Crystals that contain nitrogen: effective electron mass and effective hole mass

The table lists the calculated effective electron mass and effective hole mass of 7 crystals that contain nitrogen, obtained with AM05 in VASP 6.6.1. All structures are those obtained by prior relaxation with PBE. The mean atomic mass is not a calculated result but follows from the chemical formula.

| crystal | structure | electron mass (mₑ) | mean atomic mass (u) | hole mass (mₑ) |
|---|---|---|---|---|
| Sc2Si3N4O3 | P-42_1m | 1.1 | 23 | 1.886 |
| Ti3N2O3 | Cmc2_1 | 1.3 | 27 | 1.769 |
| Lu2Si3N4O3 | P-42_1m | 0.5 | 45 | 1.605 |
| Ti5SiN8 | I-4 | 1.3 | 27 | 1.575 |
| Y3In2N5 | R-3m | 0.5 | 57 | 0.593 |
| YAl4N5 | Immm | 0.4 | 27 | 0.443 |
| InAlN2 | P3m1 | 0.1 | 42 | 0.393 |

Crystals with a larger effective electron mass generally have a larger effective hole mass. The tendency does not hold for Ti5SiN8 and Sc2Si3N4O3: the effective electron mass of Ti5SiN8 is larger (1.3 mₑ against 1.1 mₑ), while its effective hole mass is smaller (1.575 mₑ against 1.886 mₑ).